Results for crystals of three elements: minimum direct gap and volume per atom

Using VASP with RPBE, we computed minimum direct gap and volume per atom for 6 crystals of three elements. The values follow.

| crystal | structure | minimum direct gap (eV) | volume per atom (Å³) |
|---|---|---|---|
| HgPbSe2 | P3m1 | 0.5 | 37.3 |
| MgHgSe2 | P3m1 | 0.3 | 29.9 |
| Ti2SnO6 | C222 | 3.4 | 21.8 |
| KNbO3 | cubic perovskite | 2.1 | 13.4 |
| YTaO4 | C2/c | 4.3 | 12.9 |
| AlBN2 | Cm | 4.4 | 8.4 |

Crystals whose minimum direct gap is larger tend to have a smaller volume per atom. Compared with MgHgSe2, HgPbSe2 has a larger minimum direct gap (0.5 eV, 0.3 eV) and still a larger volume per atom (37.3 Å³, 29.9 Å³). Of all entries, AlBN2 has the largest minimum direct gap, at 4.4 eV, and MgHgSe2 the smallest, at 0.3 eV. RPBE usually gives volumes slightly larger than measured, and so densities slightly too low.